The table below lists the density of states near the Fermi level, elastic constant C44, density and mean nearest-neighbour distance of 6 crystals that contain arsenic. All values were calculated with PBE in VASP 6.6.1.

<table>
<tr><th>crystal</th><th>structure</th><th>DOS within 0.2 eV of the Fermi level (states/eV per atom)</th><th>C44 (GPa)</th><th>density (g/cm³)</th><th>mean nearest-neighbour distance (Å)</th></tr>
<tr><td>InBAs2</td><td>P-4m2</td><td>0.050</td><td>51</td><td>5.478</td><td>2.302</td></tr>
<tr><td>Al2AsN</td><td>P3m1</td><td>0.112</td><td>44</td><td>3.634</td><td>2.063</td></tr>
<tr><td>InAs</td><td>rock salt</td><td>0.608</td><td>15</td><td>6.617</td><td>2.877</td></tr>
<tr><td>PdAs2O6</td><td>P-31m</td><td>0.459</td><td>1</td><td>5.918</td><td>1.915</td></tr>
<tr><td>YAs</td><td>rock salt</td><td>0.111</td><td>38</td><td>5.500</td><td>2.913</td></tr>
<tr><td>Ga3AsPN</td><td>P3m1</td><td>0.089</td><td>42</td><td>4.879</td><td>2.207</td></tr>
</table>

Of all the crystals in the table, InAs has the highest density of states near the Fermi level, 0.608 states/eV per atom, and InBAs2 has the lowest, 0.050 states/eV per atom. The density of states near the Fermi level and the elastic constant C44 tend to move in opposite directions: where the density of states near the Fermi level is higher, the elastic constant C44 is mostly lower. Al2AsN and YAs go against this. With 0.112 states/eV per atom, Al2AsN has the higher density of states near the Fermi level (for YAs it is 0.111 states/eV per atom), but the elastic constant C44 of Al2AsN, 44 GPa, is higher than that of YAs, 38 GPa.